The table lists the maximum gap near the Fermi level, maximum shift of a host atom and outward shift of the neighbours of 8 gallium vacancies in crystals that contain arsenic, calculated with PBEsol in VASP.

| crystal | crystal structure | defect | max. gap near the Fermi level (eV) | max. shift of a host atom (Å) | mean outward shift of neighbours (Å) |
|---|---|---|---|---|---|
| Ga3AsP2 | I-4m2 | Ga vacancy (next to 4 P), cell of 29 atoms | 1.0 | 0.188 | -0.187 |
| AlGa2As2P | Pm | Ga vacancy (site 2 of 4), cell of 23 atoms | 0.7 | 0.207 | -0.180 |
| Ga3In2As3P2 | Cm | Ga vacancy (next to 2 As and 2 P), cell of 29 atoms | 0.4 | 0.284 | -0.261 |
| AlGa4As5 | R3m | Ga vacancy (site 1 of 4), cell of 29 atoms | 0.3 | 0.331 | -0.290 |
| AlGaInAs3 | Imm2 | Ga vacancy, cell of 29 atoms | 0.5 | 0.366 | -0.278 |
| Ga6AsP5 | P3m1 | Ga vacancy (site 6 of 6), cell of 35 atoms | 0.5 | 0.369 | -0.331 |
| Al3Ga3AsP5 | P3m1 | Ga vacancy (site 3 of 3), cell of 35 atoms | 0.7 | 0.450 | -0.246 |
| Al5Ga3As5N3 | Cm | Ga vacancy (next to 2 As and 2 N), cell of 31 atoms | 0.6 | 1.004 | -0.120 |

Crystals with a larger outward shift of the neighbours tend to have a larger maximum gap near the Fermi level as well. A counterexample is the Ga vacancy in Al5Ga3As5N3, whose outward shift of the neighbours of -0.120 Å is larger than the -0.187 Å of the Ga vacancy in Ga3AsP2, while its maximum gap near the Fermi level, 0.6 eV, is smaller than the 1.0 eV found for the Ga vacancy in Ga3AsP2. For the 5 crystals that contain phosphorus, the maximum gap near the Fermi level averages 0.7 eV. The remaining crystals average 0.5 eV. No crystal in the table exceeds the maximum gap near the Fermi level of the Ga vacancy in Ga3AsP2 (1.0 eV), and none falls below that of the Ga vacancy in AlGa4As5 (0.3 eV).